## The density, density of states near the Fermi level and volume per atom of crystals that contain scandium

Below are 6 crystals that contain scandium with their density, density of states near the Fermi level and volume per atom, each calculated with PBEsol using GPAW 26.7.0.

```json
[
  {"crystal": "ScP2S4I", "structure": "P4/mmm", "density (g/cm³)": 3.12, "DOS within 0.2 eV of the Fermi level (states/eV per atom)": 0.27, "volume per atom (Å³)": 24.073},
  {"crystal": "ScSn3", "structure": "P6_3/mmc", "density (g/cm³)": 7.01, "DOS within 0.2 eV of the Fermi level (states/eV per atom)": 0.60, "volume per atom (Å³)": 23.752},
  {"crystal": "Sr3Sc3In2C2", "structure": "P-4m2", "density (g/cm³)": 4.56, "DOS within 0.2 eV of the Fermi level (states/eV per atom)": 0.96, "volume per atom (Å³)": 23.740},
  {"crystal": "ScFeS3", "structure": "cubic perovskite", "density (g/cm³)": 3.78, "DOS within 0.2 eV of the Fermi level (states/eV per atom)": 0.94, "volume per atom (Å³)": 17.308},
  {"crystal": "ScZnAu6", "structure": "P4/mmm", "density (g/cm³)": 15.66, "DOS within 0.2 eV of the Fermi level (states/eV per atom)": 0.45, "volume per atom (Å³)": 17.122},
  {"crystal": "ScTaNb2Mn2", "structure": "Imm2", "density (g/cm³)": 9.09, "DOS within 0.2 eV of the Fermi level (states/eV per atom)": 0.72, "volume per atom (Å³)": 15.878}
]
```

Crystals with a higher density mostly have a smaller volume per atom, though the trend is not strict. The trend does not hold for ScSn3 and ScFeS3. With 7.01 g/cm³ against 3.78 g/cm³, ScSn3 has the higher density, and still its volume per atom, at 23.752 Å³, is larger than that of ScFeS3, at 17.308 Å³. Why is ScSn3 denser than ScFeS3 when its volume per atom is larger? Its atoms are heavier on average, 100.3 u against 39.4 u, and that explains it. Of all the crystals listed, ScZnAu6 has the highest density (15.66 g/cm³) and ScP2S4I the lowest (3.12 g/cm³).